Crystals of space group P4/mmm: density of states near the Fermi level, density and mean nearest-neighbour distance

Each of the 11 crystals of space group P4/mmm below appears with its density of states near the Fermi level, density and mean nearest-neighbour distance, computed with PBEsol in GPAW.

| crystal | DOS within 0.2 eV of the Fermi level (states/eV per atom) | density (g/cm³) | mean nearest-neighbour distance (Å) |
|---|---|---|---|
| Ta3Si5 | 0.775 | 9.52 | 2.7184 |
| Al4Ni3Cu | 0.312 | 5.99 | 2.4852 |
| CeHfN2 | 0.698 | 10.69 | 2.3731 |
| Cd4Se3S | 0.238 | 6.92 | 2.7401 |
| Nb2RuMo | 0.467 | 10.03 | 2.7357 |
| Mn2AlCo4Ge | 0.402 | 8.18 | 2.4438 |
| InPt5P | 0.183 | 17.10 | 2.5348 |
| CuW | 0.784 | 15.09 | 2.6153 |
| CuIr | 1.490 | 16.42 | 2.6279 |
| Nb2SnPbO6 | 0.410 | 7.75 | 2.1762 |
| Sc6CdB2Sb | 0.746 | 4.46 | 2.4879 |

Among these crystals, the highest density of states near the Fermi level belongs to CuIr, at 1.490 states/eV per atom, and the lowest to InPt5P, at 0.183 states/eV per atom. In this set of crystals, the density of states near the Fermi level does not follow the density in any clear way. Taking only the 3 crystals that contain copper, the mean density of states near the Fermi level comes to 0.862 states/eV per atom. The remaining crystals give 0.490 states/eV per atom. Not all of these crystals need to be makeable, and calculations of this kind do not settle the question. Some exist only on paper.